Calculated with r2SCAN in GPAW 26.7.0, the formation energies of 15 crystals that contain copper are summarized in the following table. From the formula alone, the mean atomic mass is fixed, so it is not a computed result.

| crystal | structure | formation energy (eV/atom) | mean atomic mass (u) |
|---|---|---|---|
| CuPt | CsCl type | -0.12 | 129.3 |
| LuCuHgAs2 | P3m1 | -0.57 | 117.8 |
| Cu5AuSn4Bi2 | Cm | 0.03 | 117.3 |
| ZnCu2PbTe4 | Aem2 | -0.23 | 113.8 |
| Cu2HgSiTe4 | Ama2 | -0.13 | 108.3 |
| CuAg3 | Cu3Au type | 0.08 | 96.8 |
| InCuAg | I4mm | 0.03 | 95.4 |
| Cu5AuSn2 | Pmm2 | 0.01 | 94.0 |
| YInCu2 | Heusler | -0.39 | 82.7 |
| Cu12Sn3Sb | Pmm2 | 0.04 | 77.5 |
| Cu3AsSe4 | P-43m | -0.19 | 72.7 |
| CuGeP2 | Ama2 | -0.08 | 49.5 |
| CuCl | zinc blende | -0.55 | 49.5 |
| Cu3PS4 | I-42m | -0.38 | 43.7 |
| Al9CuAg2 | P4/mmm | 0.04 | 43.5 |

Comparing the mean atomic mass with the formation energy across the table reveals no clear trend. CuAg3 shows the highest formation energy in the set, 0.08 eV/atom, and LuCuHgAs2 the lowest, -0.57 eV/atom.